This table lists the surface energy and mean nearest-neighbour distance of 8 films that contain selenium, calculated with PET-MAD-S 1.6 in UPET.

```
crystal            crystal structure   film  surface energy (J/m²)  mean nearest-neighbour distance (Å)
Pb4TeSe2S(110)                  P4mm  6.1 Å                   0.13                                 2.78
Cd2HgTe2Se(11-20)               P3m1  9.0 Å                   0.24                                 2.70
Sc2Ge2Te3Se2(010)                 Cm  5.7 Å                   0.17                                 2.68
Cd5SeS4(100)                    Imm2  8.3 Å                   0.42                                 2.50
TlCu2Se2(100)                 I4/mmm  5.7 Å                   0.41                                 2.50
HfTiSe4(110)                I4_1/amd  6.2 Å                   0.29                                 2.48
Pd4Se(001)                   P-42_1c  5.6 Å                   1.20                                 2.40
Zn2SeS(11-20)                   P3m1  5.8 Å                   0.46                                 2.32
```

In general, a higher surface energy is accompanied by a smaller mean nearest-neighbour distance, with some exceptions. The tendency does not hold for Cd5SeS4(100) and HfTiSe4(110). Although the surface energy of Cd5SeS4(100) is higher (0.42 J/m² compared with 0.29 J/m²), its mean nearest-neighbour distance, 2.50 Å, is larger than that of HfTiSe4(110), 2.48 Å. Separating the 3 crystals that contain tellurium from the others gives mean values of the surface energy of 0.18 J/m² and 0.56 J/m², respectively. The surface energy ranges from 0.13 J/m² for Pb4TeSe2S(110) to 1.20 J/m² for Pd4Se(001).